The values of density, mean nearest-neighbour distance and formation energy below were calculated, not measured. They cover 11 crystals of space group C2/m and were obtained with PBE in Quantum ESPRESSO 7.5.

| crystal | density (g/cm³) | mean nearest-neighbour distance (Å) | formation energy (eV/atom) |
|---|---|---|---|
| Y2Si2O7 | 3.932 | 1.7533 | -3.22 |
| Ti3VO8 | 4.249 | 1.9412 | -2.84 |
| Mg2GeSn2O8 | 5.095 | 1.9816 | -1.87 |
| YSc5N6 | 4.567 | 2.2447 | -1.86 |
| Zr2Ti2NbN5 | 6.720 | 2.1419 | -1.58 |
| Sc3Al2N5 | 4.142 | 2.0902 | -1.54 |
| Nb6C5 | 7.618 | 2.1470 | -0.68 |
| HfW3Mo2N6 | 13.342 | 2.1834 | -0.48 |
| Al3Ni2Cu2 | 6.125 | 2.5094 | -0.34 |
| Ni4ReMo | 11.716 | 2.5371 | -0.06 |
| NiCu6 | 8.912 | 2.5294 | 0.01 |

The formation energy ranges from -3.22 eV/atom for Y2Si2O7 to 0.01 eV/atom for NiCu6. As a tendency, a higher formation energy goes with a larger mean nearest-neighbour distance.

Sc3Al2N5 and YSc5N6 go against the tendency. The formation energy is higher for Sc3Al2N5, at -1.54 eV/atom against -1.86 eV/atom. Its mean nearest-neighbour distance is still smaller, at 2.0902 Å against 2.2447 Å. The 3 crystals that contain oxygen have a mean formation energy of -2.64 eV/atom. The others average -0.82 eV/atom.